Crystals of space group Imm2 that contain oxygen and their calculated mean nearest-neighbour distance and density

Calculations with PBEsol in Quantum ESPRESSO 7.5 supply the mean nearest-neighbour distance and density of 14 crystals of space group Imm2 that contain oxygen, and these values make up the table below.

<table>
<tr><th>crystal</th><th>mean nearest-neighbour distance (Å)</th><th>density (g/cm³)</th></tr>
<tr><td>Hf2SiGeO8</td><td>1.862</td><td>7.6</td></tr>
<tr><td>Cd3Cu4O7</td><td>2.005</td><td>7.3</td></tr>
<tr><td>Zr2HfTiO8</td><td>2.009</td><td>6.2</td></tr>
<tr><td>SrCaRu2O6</td><td>2.051</td><td>6.1</td></tr>
<tr><td>HfTiSi2O8</td><td>1.800</td><td>5.9</td></tr>
<tr><td>BaSrZr2O6</td><td>2.191</td><td>5.9</td></tr>
<tr><td>Sr2Ca2Bi2O</td><td>2.773</td><td>5.7</td></tr>
<tr><td>BaSrTi2O6</td><td>2.063</td><td>5.6</td></tr>
<tr><td>YGaCu2O4</td><td>1.887</td><td>5.6</td></tr>
<tr><td>SrZrAl2O6</td><td>1.955</td><td>5.3</td></tr>
<tr><td>Mg4Cd3O7</td><td>2.022</td><td>4.8</td></tr>
<tr><td>CaZrAl2O6</td><td>1.937</td><td>4.7</td></tr>
<tr><td>MgZrAl2O6</td><td>1.910</td><td>4.6</td></tr>
<tr><td>Mg2Zn3O5</td><td>1.968</td><td>4.6</td></tr>
</table>

The mean nearest-neighbour distance ranges from 1.800 Å for HfTiSi2O8 to 2.773 Å for Sr2Ca2Bi2O. No clear tendency links the mean nearest-neighbour distance with the density in this set of crystals.